On the volume per atom and density of crystals of space group Immm that contain nitrogen

For 8 crystals of space group Immm that contain nitrogen, the volume per atom and density were computed with SevenNet using SevenNet-l3i5. The values are collected in the table below. The column for mean atomic mass stands apart from the others, being derived from the formula rather than calculated.

| crystal | volume per atom (Å³) | mean atomic mass (u) | density (g/cm³) |
|---|---|---|---|
| Y2AlN3 | 12.91 | 41 | 5.3 |
| V2CrN3 | 8.75 | 33 | 6.2 |
| Al2GaN3 | 8.85 | 28 | 5.2 |
| ScAl2N3 | 9.54 | 23 | 4.1 |
| In3P2N | 18.61 | 70 | 6.3 |
| HfTi4N5 | 10.06 | 44 | 7.3 |
| Al2BN3 | 7.41 | 18 | 4.0 |
| ZrHf3N2 | 15.76 | 109 | 11.5 |

Crystals with a larger volume per atom tend to have a higher mean atomic mass as well. The tendency is not without exceptions. Thus ScAl2N3 has a larger volume per atom than V2CrN3 (9.54 Å³ against 8.75 Å³), yet its mean atomic mass is lower: 23 u compared with 33 u. No crystal in the table exceeds In3P2N in volume per atom (18.61 Å³), and none falls below Al2BN3 (7.41 Å³).